The following table holds calculated minimum direct gap and ionisation energy for 11 films that contain phosphorus. GPAW was used with HSE06@PBE for all of them. These calculations start from structures relaxed with PBEsol.

```
crystal         crystal structure                   film  minimum direct gap (eV)  ionisation energy (eV)
AlP(11-20)               wurtzite                  3.9 Å                    3.213                    6.49
Al2GaInP4(010)                 Cm                  3.9 Å                    2.942                    6.23
GaInP2(110)                 I-42d                  4.0 Å                    2.734                    5.92
AlGa4As4P(010)                 Cm                  4.0 Å                    2.530                    5.77
Al3Sb2P(100)                 Imm2                  4.2 Å                    2.392                    5.75
AlGa2As2P(010)               Imm2                 17.8 Å                    2.123                    5.52
AlGaAsP(010)               Pmc2_1                 20.4 Å                    1.949                    5.55
ZnSnP2(110)                 I-42d                  7.9 Å                    1.780                    5.60
Al3In2P5(100)                Imm2                  6.0 Å                    1.451                    5.87
BPC2(110)                  P222_1                 14.3 Å                    0.908                    5.29
In2PN(110)                      –  8 Å, N at the surface                    0.323                    5.36
```

The minimum direct gap and the ionisation energy tend to rise together. There may be exceptions. Compare AlGa2As2P(010) with Al3In2P5(100). AlGa2As2P(010) has a minimum direct gap of 2.123 eV, Al3In2P5(100) one of 1.451 eV. Still, AlGa2As2P(010) has a lower ionisation energy, with 5.52 eV against 5.87 eV. Take the 7 crystals that contain aluminium. Their ionisation energies average 5.88 eV. The remaining crystals average 5.54 eV. The ionisation energy ranges from 5.29 eV for BPC2(110) to 6.49 eV for AlP(11-20).